**Films with (100) faces compared by minimum direct gap and electron affinity**

We report here the minimum direct gap and electron affinity of 8 films with (100) faces. Each value comes from a PBE+D3 calculation run in CP2K. The geometries were taken from an earlier relaxation with PBE.

```json
[
  {"crystal": "CsLiBr2(100)", "crystal structure": "P4/nmm", "film": "7.8 Å", "minimum direct gap (eV)": 4.019, "electron affinity (eV)": 1.84},
  {"crystal": "CaH2(100)", "crystal structure": "Pnma", "film": "8.9 Å", "minimum direct gap (eV)": 3.542, "electron affinity (eV)": 2.43},
  {"crystal": "Si2CN4(100)", "crystal structure": "Aea2", "film": "8.3 Å", "minimum direct gap (eV)": 3.691, "electron affinity (eV)": 3.09},
  {"crystal": "MgZnO2(100)", "crystal structure": "Pmn2_1", "film": "8.3 Å", "minimum direct gap (eV)": 2.108, "electron affinity (eV)": 3.78},
  {"crystal": "Al2Ga2InSb5(100)", "crystal structure": "Imm2", "film": "6.7 Å", "minimum direct gap (eV)": 0.417, "electron affinity (eV)": 4.52},
  {"crystal": "InHO2(100)", "crystal structure": "Pmn2_1", "film": "10.0 Å", "minimum direct gap (eV)": 1.554, "electron affinity (eV)": 4.98},
  {"crystal": "GeO2(100)", "crystal structure": "Pbcn", "film": "4.4 Å", "minimum direct gap (eV)": 2.048, "electron affinity (eV)": 5.94},
  {"crystal": "SnCO4(100)", "crystal structure": "I-4", "film": "4.8 Å", "minimum direct gap (eV)": 2.021, "electron affinity (eV)": 5.96}
]
```

The minimum direct gap ranges from 0.417 eV for Al2Ga2InSb5(100) to 4.019 eV for CsLiBr2(100). There is a general tendency for the electron affinity to be smaller in crystals whose minimum direct gap is larger. An exception is found in GeO2(100) and Al2Ga2InSb5(100). The minimum direct gap is 2.048 eV for GeO2(100) and 0.417 eV for Al2Ga2InSb5(100), so GeO2(100) has the larger minimum direct gap, while its electron affinity, 5.94 eV, is larger than that of Al2Ga2InSb5(100), 4.52 eV.